**Fermi velocities of crystals of two elements, calculated values**

This entry collects the Fermi velocities of 7 crystals of two elements. The values are results of r2SCAN+D4 calculations performed with VASP 6.6.1. All structures used here were first relaxed with PBE+D3(BJ). Unlike the other columns, the mean atomic mass requires no calculation, being fixed by the formula.

| crystal | structure | mean Fermi velocity (×10⁵ m/s) | mean atomic mass (u) |
|---|---|---|---|
| CuCl2 | P4/mmm | 4.706 | 44.82 |
| CuBr2 | P4/mmm | 5.053 | 74.45 |
| CuTe | Pmmn | 7.324 | 95.57 |
| KI3 | I4/mmm | 6.108 | 104.95 |
| CuI2 | P4/mmm | 6.249 | 105.78 |
| HgS | NiAs type | 4.197 | 116.33 |
| HgS | rock salt | 5.361 | 116.33 |

Within this set of crystals, the mean atomic mass shows no evident dependence on the Fermi velocity. The highest Fermi velocity in the table belongs to CuTe (7.324 ×10⁵ m/s). The lowest is that of HgS (NiAs type) (4.197 ×10⁵ m/s).